The band gap, elastic constant C12, mean nearest-neighbour distance and density tabulated here were calculated for 8 crystals with the zinc-blende structure. The calculations used AM05 and were run in SIESTA. Calculated band gaps from AM05 generally fall short of measured ones.

```
crystal,band gap (eV),C12 (GPa),mean nearest-neighbour distance (Å),density (g/cm³)
CuBr,1.0,44.5,2.45,5.3
PbS,0.9,38.0,2.86,5.5
GaP,1.6,57.3,2.37,4.1
AlP,1.5,62.6,2.38,2.3
AgBr,1.4,31.1,2.70,5.2
InSb,0.0,31.9,2.84,5.5
InAs,0.0,41.5,2.66,5.4
InN,0.0,106.1,2.18,6.7
```

Taken as a whole, the table suggests that a lower elastic constant C12 usually accompanies a larger mean nearest-neighbour distance. One departure from the trend involves PbS and AgBr. The mean nearest-neighbour distance is 2.86 Å for PbS and 2.70 Å for AgBr, whereas the elastic constant C12 is 38.0 GPa and 31.1 GPa respectively, so the elastic constant C12 of PbS is higher despite its larger mean nearest-neighbour distance. The highest elastic constant C12 in the table belongs to InN (106.1 GPa). The lowest elastic constant C12 belongs to AgBr (31.1 GPa).